The following 11 crystals of two elements are listed with their minimum direct gaps, as calculated in FLEUR MaX-R8.1 with LDA. The crystal structures were relaxed beforehand with PBE. Mean atomic mass is fixed by the formula and is not a calculated quantity.

| crystal | structure | mean atomic mass (u) | minimum direct gap (eV) |
|---|---|---|---|
| SiO2 | I4_1/amd | 20.0 | 6.41 |
| SiO2 | I-42d | 20.0 | 5.51 |
| Al2O3 | R-3c | 20.4 | 5.79 |
| CaCl2 | Pnnm | 37.0 | 5.06 |
| ZnO | wurtzite | 40.7 | 0.67 |
| BeTe | wurtzite | 68.3 | 2.70 |
| ZnSe | zinc blende | 72.2 | 0.89 |
| AlSb | wurtzite | 74.4 | 0.84 |
| PbF2 | fluorite | 81.7 | 4.40 |
| ZnTe | zinc blende | 96.5 | 0.84 |
| OsSi | P2_13 | 109.2 | 0.52 |

In most cases, the higher the mean atomic mass, the smaller the minimum direct gap. Against the tendency: mean atomic mass 81.7 u for PbF2 and 40.7 u for ZnO, minimum direct gap 4.40 eV and 0.67 eV. The minimum direct gap of PbF2 is thus larger despite its higher mean atomic mass.